For 7 crystals that contain gold we computed the density of states near the Fermi level and Fermi velocity with WC in FLEUR, and the results are collected in the table. The crystal structures were relaxed beforehand with r2SCAN, a different method from the one used for these values. The mean atomic mass in the table is not a result of the calculations but follows directly from the formula.

| crystal | structure | DOS within 0.2 eV of the Fermi level (states/eV per atom) | mean atomic mass (u) | mean Fermi velocity (×10⁵ m/s) |
|---|---|---|---|---|
| Al2Au | antifluorite | 0.3 | 83.6 | 10.905 |
| Cu2AuSn | Heusler | 0.3 | 110.7 | 10.799 |
| Ga2Au | antifluorite | 0.3 | 112.1 | 11.164 |
| AuSbTeSe | R3m | 0.3 | 131.3 | 8.760 |
| CuAu3 | Cmmm | 0.3 | 163.6 | 10.600 |
| NbAu3 | P4/mmm | 0.6 | 171.0 | 6.018 |
| Au3Pt | I4/mmm | 0.3 | 196.5 | 8.673 |

A lower Fermi velocity is usually found in the crystals with a higher mean atomic mass, although not in every case. The tendency does not hold for Ga2Au and Al2Au. The mean atomic mass of Ga2Au is higher, 112.1 u compared with 83.6 u, but its Fermi velocity, 11.164 ×10⁵ m/s, is higher than that of Al2Au, 10.905 ×10⁵ m/s.